The table below lists bulk modulus and mean nearest-neighbour distance for 7 crystals of four elements, all calculated with PET-OMAD-S in UPET 0.3.1.

```
crystal      structure  bulk modulus (GPa)  mean nearest-neighbour distance (Å)
Sr2Hf2Pb2Bi         Cc                44.6                                 3.01
ZnCd3HgTe5         R3m                41.5                                 2.76
ScVSiGe             Pm               127.0                                 2.51
Al6SbAs4P         P3m1                66.4                                 2.46
Ti4AlGaC2        P-3m1               132.6                                 2.28
TiAlWC          P6_3mc               170.6                                 2.26
ZrHfSi2O8        I-4m2               217.5                                 1.71
```

Of all crystals in the table, Sr2Hf2Pb2Bi has the largest mean nearest-neighbour distance (3.01 Å) and ZrHfSi2O8 the smallest mean nearest-neighbour distance (1.71 Å). Bulk modulus and mean nearest-neighbour distance tend to move in opposite directions here: where the bulk modulus is higher, the mean nearest-neighbour distance is mostly smaller. Sr2Hf2Pb2Bi and ZnCd3HgTe5 don't fit this. The bulk modulus of Sr2Hf2Pb2Bi is higher (44.6 GPa vs. 41.5 GPa), but its mean nearest-neighbour distance of 3.01 Å is larger than the 2.76 Å of ZnCd3HgTe5.